### Volume per atom, density, degree of spin polarisation near the Fermi level and formation energy: results for crystals of space group Fm-3m

Calculations with PBE in VASP gave volume per atom, density, degree of spin polarisation near the Fermi level and formation energy for 16 crystals of space group Fm-3m, as tabulated below.

| crystal | volume per atom (Å³) | density (g/cm³) | degree of spin polarisation (%) | formation energy (eV/atom) |
|---|---|---|---|---|
| FeCu2H6 | 6.330 | 5.5 | 66 | 0.326 |
| Ni7Cu | 10.997 | 9.0 | 75 | 0.015 |
| CaLaFe2O6 | 11.182 | 5.7 | 51 | -2.208 |
| CoCu3 | 11.803 | 8.8 | 76 | 0.208 |
| Ba2CoMoO6 | 13.481 | 6.5 | 100 | -2.239 |
| Ba2FeMoO6 | 13.567 | 6.4 | 100 | -2.321 |
| Ru3Si | 13.665 | 10.1 | 9 | 0.039 |
| Ca2AgOsO6 | 13.865 | 5.7 | 66 | -1.402 |
| Ba2ZrRuO6 | 14.105 | 6.6 | 98 | -2.546 |
| FeAg3 | 16.685 | 9.4 | 63 | 0.336 |
| Cs2MnTlF6 | 20.278 | 5.2 | 100 | -2.507 |
| TaFePb2S6 | 21.843 | 6.4 | 33 | -0.340 |
| CrMoS6 | 24.168 | 2.9 | 22 | 0.120 |
| Cs2CdMoF6 | 24.762 | 3.9 | 100 | -2.323 |
| CrMoSe6 | 28.951 | 4.5 | 25 | 0.184 |
| CrMoTe6 | 37.334 | 5.1 | 16 | 0.415 |

- Replacing one element by the next heavier one in its group shifts degree of spin polarisation near the Fermi level without a steady trend: CrMoS6 22 %, CrMoSe6 25 %, CrMoTe6 16 %.
- In most pairs of crystals, the one with the higher degree of spin polarisation near the Fermi level has the lower formation energy.
- The tendency does not hold for CoCu3 and CaLaFe2O6. With degree of spin polarisation near the Fermi level values of 76 % and 51 %, the formation energy of CoCu3 is higher: 0.208 eV/atom against -2.208 eV/atom.

PBE usually gives volumes slightly larger than measured, and so densities slightly too low.